**Calculated substitution energy, change in volume per atom and distance to the site's neighbours for gallium-doped crystals**

Calculated substitution energy, change in volume per atom and distance to the site's neighbours for 12 gallium-doped crystals (SevenNet-0, SevenNet).

```
crystal	crystal structure	defect	substitution energy (eV)	change in volume (%)	mean distance to neighbours (Å)
Ti	hcp	Ga-doped, cell of 36 atoms	-1.5	-0.7	2.87
CaCdC2O6	R-3	Ga-doped, cell of 40 atoms	2.1	3.4	1.77
Hf3Si2	P4/mbm	Ga-doped, cell of 30 atoms	0.9	0.5	2.77
LiTaGeO5	C2/c	Ga-doped, cell of 32 atoms	0.9	0.8	1.85
CaHg	CsCl type	Ga-doped, cell of 32 atoms	0.2	-0.5	3.23
MgZn3O4	Amm2	Ga-doped, cell of 32 atoms	-0.3	0.9	1.91
Al3NiPt	P3m1	Ga-doped, cell of 30 atoms	1.4	2.5	2.79
Al12CuRu	Amm2	Ga-doped, cell of 56 atoms	0.2	0.4	2.89
B13C2	R-3m	Ga-doped, cell of 60 atoms	1.8	2.2	2.06
Si4SnC5	P3m1	Ga-doped, cell of 40 atoms	1.4	0.7	2.03
Al2Cu2Ag	R3m	Ga-doped, cell of 35 atoms	0.1	0.2	2.80
Sc2AlInN4	C2/m	Ga-doped, cell of 32 atoms	2.0	0.8	2.21
```

Ga-doped CaHg has the largest distance to the site's neighbours, at 3.23 Å. Ga-doped CaCdC2O6 has the smallest, at 1.77 Å. There is a general tendency here for a larger distance to the site's neighbours to go with a smaller change in volume per atom. The trend fails for Ga-doped Al3NiPt and Ga-doped Si4SnC5. Although the distance to the site's neighbours of Ga-doped Al3NiPt is larger (2.79 Å, against 2.03 Å), its change in volume per atom is larger, at 2.5 % against 0.7 %. Although Ga-doped Al3NiPt and Ga-doped Al2Cu2Ag are close in distance to the site's neighbours, at 2.79 Å and 2.80 Å, their changes in volume per atom of 2.5 % and 0.2 % are well apart.

Each defect is neutral, and its energy assumes atoms are exchanged with the pure elements.